# Table of volume per atom and density for crystals that contain titanium

Below are 8 crystals that contain titanium. We calculated their volume per atom and density with PET-MAD-S 1.6, using UPET.

| crystal | volume per atom (Å³) | density (g/cm³) |
|---|---|---|
| Ti3W2Si3 (P6_3/mcm) | 15.09 | 8.190 |
| Sr3TiMoO8 (R3m) | 15.05 | 4.539 |
| TiTeO4 (Cmmm) | 12.16 | 5.452 |
| Hf3TiCN3 (R3m) | 11.35 | 11.657 |
| ScTiN2 (Pmmn) | 10.36 | 4.842 |
| Ti4MoC2N3 (R3m) | 9.87 | 5.945 |
| Ti3CN2 (P-3m1) | 9.79 | 5.192 |
| TiO (NiAs type) | 9.54 | 5.559 |

Volume per atom and density seem unrelated in this set of crystals. Neither follows the other in a clear way. Take the mean atomic mass in u. Divide it by the volume per atom in Å³. Multiply by 1.6605. This gives the density in g/cm³. For Ti3W2Si3 and Sr3TiMoO8, the volume per atom is close: 15.09 Å³ versus 15.05 Å³. The density is not close: 8.190 g/cm³ versus 4.539 g/cm³. Group the crystals by whether they contain nitrogen. The 4 that do have a mean volume per atom of 10.34 Å³. Those that do not have a mean of 12.96 Å³. Of all crystals in the table, Ti3W2Si3 has the largest volume per atom (15.09 Å³). TiO has the smallest volume per atom (9.54 Å³). Some of these crystals are known only on paper. These calculations do not tell us which ones can be made.